### Crystals of four elements and their calculated mean nearest-neighbour distance, minimum optical phonon frequency and maximum zone-centre phonon frequency without LO shift

The table lists the mean nearest-neighbour distance, minimum optical phonon frequency and maximum zone-centre phonon frequency without LO shift of 17 crystals of four elements, as calculated with SevenNet-l3i5 in SevenNet.

```json
[
  {"crystal": "ZrHfCd2O6", "structure": "Fm-3m", "mean nearest-neighbour distance (Å)": 2.23, "min. optical phonon at Γ (cm⁻¹)": -265, "max. phonon at Γ, no LO shift (cm⁻¹)": 897.68},
  {"crystal": "TaSn2BiO6", "structure": "Fm-3m", "mean nearest-neighbour distance (Å)": 2.22, "min. optical phonon at Γ (cm⁻¹)": -220, "max. phonon at Γ, no LO shift (cm⁻¹)": 798.00},
  {"crystal": "KLiNb2O6", "structure": "R32", "mean nearest-neighbour distance (Å)": 2.10, "min. optical phonon at Γ (cm⁻¹)": -213, "max. phonon at Γ, no LO shift (cm⁻¹)": 852.35},
  {"crystal": "TiMnHg2O6", "structure": "P4/mmm", "mean nearest-neighbour distance (Å)": 2.09, "min. optical phonon at Γ (cm⁻¹)": -190, "max. phonon at Γ, no LO shift (cm⁻¹)": 634.30},
  {"crystal": "SrFePb2S6", "structure": "I-42m", "mean nearest-neighbour distance (Å)": 2.51, "min. optical phonon at Γ (cm⁻¹)": -189, "max. phonon at Γ, no LO shift (cm⁻¹)": 535.29},
  {"crystal": "ZnGa2PbO6", "structure": "P-6m2", "mean nearest-neighbour distance (Å)": 2.06, "min. optical phonon at Γ (cm⁻¹)": -164, "max. phonon at Γ, no LO shift (cm⁻¹)": 663.72},
  {"crystal": "Hf2Ga2InN5", "structure": "R-3m", "mean nearest-neighbour distance (Å)": 2.23, "min. optical phonon at Γ (cm⁻¹)": -108, "max. phonon at Γ, no LO shift (cm⁻¹)": 590.37},
  {"crystal": "Zr3TiS2O6", "structure": "Pm", "mean nearest-neighbour distance (Å)": 2.09, "min. optical phonon at Γ (cm⁻¹)": -100, "max. phonon at Γ, no LO shift (cm⁻¹)": 706.03},
  {"crystal": "SrSn2PbO6", "structure": "I-42m", "mean nearest-neighbour distance (Å)": 2.19, "min. optical phonon at Γ (cm⁻¹)": -95, "max. phonon at Γ, no LO shift (cm⁻¹)": 697.34},
  {"crystal": "TiTaSiC3", "structure": "Imm2", "mean nearest-neighbour distance (Å)": 2.11, "min. optical phonon at Γ (cm⁻¹)": -47, "max. phonon at Γ, no LO shift (cm⁻¹)": 683.61},
  {"crystal": "BaSrHf2O6", "structure": "I-42m", "mean nearest-neighbour distance (Å)": 2.23, "min. optical phonon at Γ (cm⁻¹)": -41, "max. phonon at Γ, no LO shift (cm⁻¹)": 790.41},
  {"crystal": "BaNb2PbO6", "structure": "P4/mmm", "mean nearest-neighbour distance (Å)": 2.23, "min. optical phonon at Γ (cm⁻¹)": 23, "max. phonon at Γ, no LO shift (cm⁻¹)": 534.82},
  {"crystal": "SrCuBiSe3", "structure": "Cmcm", "mean nearest-neighbour distance (Å)": 2.70, "min. optical phonon at Γ (cm⁻¹)": 31, "max. phonon at Γ, no LO shift (cm⁻¹)": 156.10},
  {"crystal": "AlGa2In2Sb5", "structure": "Imm2", "mean nearest-neighbour distance (Å)": 2.73, "min. optical phonon at Γ (cm⁻¹)": 34, "max. phonon at Γ, no LO shift (cm⁻¹)": 268.37},
  {"crystal": "LiZr4CuS8", "structure": "F-43m", "mean nearest-neighbour distance (Å)": 2.41, "min. optical phonon at Γ (cm⁻¹)": 61, "max. phonon at Γ, no LO shift (cm⁻¹)": 399.13},
  {"crystal": "ZrHfNb2O8", "structure": "P422", "mean nearest-neighbour distance (Å)": 2.04, "min. optical phonon at Γ (cm⁻¹)": 63, "max. phonon at Γ, no LO shift (cm⁻¹)": 638.99},
  {"crystal": "Hf2Ti2Si3Ge", "structure": "Pm", "mean nearest-neighbour distance (Å)": 2.55, "min. optical phonon at Γ (cm⁻¹)": 100, "max. phonon at Γ, no LO shift (cm⁻¹)": 409.49}
]
```

The minimum optical phonon frequency ranges from -265 cm⁻¹ for ZrHfCd2O6 to 100 cm⁻¹ for Hf2Ti2Si3Ge. The maximum zone-centre phonon frequency without LO shift is mostly lower where the minimum optical phonon frequency is higher. This tendency is not followed by BaSrHf2O6 and TiMnHg2O6. Although BaSrHf2O6 has the higher minimum optical phonon frequency (-41 cm⁻¹ against -190 cm⁻¹), its maximum zone-centre phonon frequency without LO shift is higher (790.41 cm⁻¹ against 634.30 cm⁻¹). The mean minimum optical phonon frequency amounts to -120 cm⁻¹ among the 10 crystals that contain oxygen and to -17 cm⁻¹ among the rest.

A negative entry in the phonon table stands for an imaginary frequency. The presence of an imaginary frequency shows that the structure is not stable in this form.